**Transverse speed of sound and formation energy in a set of crystals of three elements**

We used SevenNet 0.13.0 with SevenNet-0 to calculate the transverse speed of sound and formation energy of 9 crystals of three elements. The table shows what came out.

```
crystal            transverse speed of sound (km/s)  formation energy (eV/atom)
Hf2AlCu (P3m1)                                 1.13                       -0.11
MnCuTe2 (R-3m)                                 1.86                       -0.06
Na6BiAs (P-6m2)                                1.39                       -0.39
Sc3AlO6 (R3)                                   4.68                       -3.41
WMo2N3 (P6_3/mmc)                              3.40                       -0.41
V2GeC (R3m)                                    2.65                       -0.54
FeCoNi2 (Pmm2)                                 2.34                       -0.02
WSiGe (Pmmn)                                   2.18                       -0.21
Al3SbAs2 (P3m1)                                2.52                       -0.37
```

Looking at the transverse speed of sound, the two ends are Sc3AlO6 (4.68 km/s) and Hf2AlCu (1.13 km/s). When we compare the transverse speed of sound with the formation energy, we see that a higher transverse speed of sound usually comes with a lower formation energy. FeCoNi2 and Na6BiAs depart from this pattern. The transverse speed of sound is higher for FeCoNi2 (2.34 km/s) than for Na6BiAs (1.39 km/s), yet the formation energy of FeCoNi2, at -0.02 eV/atom, is higher than the -0.39 eV/atom found for Na6BiAs.